Each row of the table is one of 7 crystals of space group Cccm, with its volume per atom, formation energy and lattice parameter b as obtained from PBEsol calculations in GPAW 26.7.0.

| crystal | volume per atom (Å³) | formation energy (eV/atom) | b (Å) |
|---|---|---|---|
| YSc2InN4 | 12.27 | -1.4132 | 9.247 |
| ZnGa2S4 | 19.24 | -0.4672 | 9.675 |
| MgGa2S4 | 19.84 | -0.8198 | 9.670 |
| Ga2CdS4 | 20.57 | -0.5636 | 9.845 |
| CaGa2S4 | 21.54 | -1.1502 | 9.992 |
| SrGa2S4 | 23.20 | -1.1987 | 10.348 |
| Sc2GeTe4 | 27.89 | -0.8069 | 11.534 |

The two ends of the lattice parameter b column are Sc2GeTe4, whose value of 11.534 Å is the largest, and YSc2InN4, whose value of 9.247 Å is the smallest. As a general tendency, the lattice parameter b and the volume per atom rise together: crystals whose lattice parameter b is larger usually have a larger volume per atom.

This does not hold for ZnGa2S4 and MgGa2S4. Although ZnGa2S4 has the larger lattice parameter b of the two (9.675 Å against 9.670 Å), its volume per atom is smaller, at 19.24 Å³ against 19.84 Å³. The lattice parameter b increases at each step of the series MgGa2S4 9.670 Å, CaGa2S4 9.992 Å, SrGa2S4 10.348 Å. In this series, one element moves down a group while the rest stay the same.